Using the unnamed code with HSE06, the lattice parameter c, longitudinal speed of sound and lattice parameter b were calculated for 6 crystals of space group P1, and the results are collected below.

| crystal | c (Å) | longitudinal speed of sound (km/s) | b (Å) |
|---|---|---|---|
| Ti3GeN4O2 | 5.801 | 6.890 | 5.78 |
| TiGe3N4O2 | 5.616 | 6.381 | 5.61 |
| ZnGa2CdCu2S6 | 6.686 | 5.106 | 6.66 |
| Zn3Be3Te4Se2 | 7.049 | 4.427 | 7.02 |
| Ga2CuAgTeSe3 | 7.011 | 3.945 | 5.95 |
| Ga2CuAgTe3Se | 7.308 | 3.730 | 6.14 |

As a rule, though not without exception, the crystals with a larger lattice parameter c show a lower longitudinal speed of sound. Ti3GeN4O2 and TiGe3N4O2 run against this tendency. The lattice parameter c of Ti3GeN4O2 is larger (5.801 Å against 5.616 Å), yet its longitudinal speed of sound is higher (6.890 km/s against 6.381 km/s). The 3 crystals that contain selenium have a mean longitudinal speed of sound of 4.034 km/s, compared with 6.126 km/s for the rest. Of all entries, the longitudinal speed of sound is highest for Ti3GeN4O2, at 6.890 km/s, and lowest for Ga2CuAgTe3Se, at 3.730 km/s.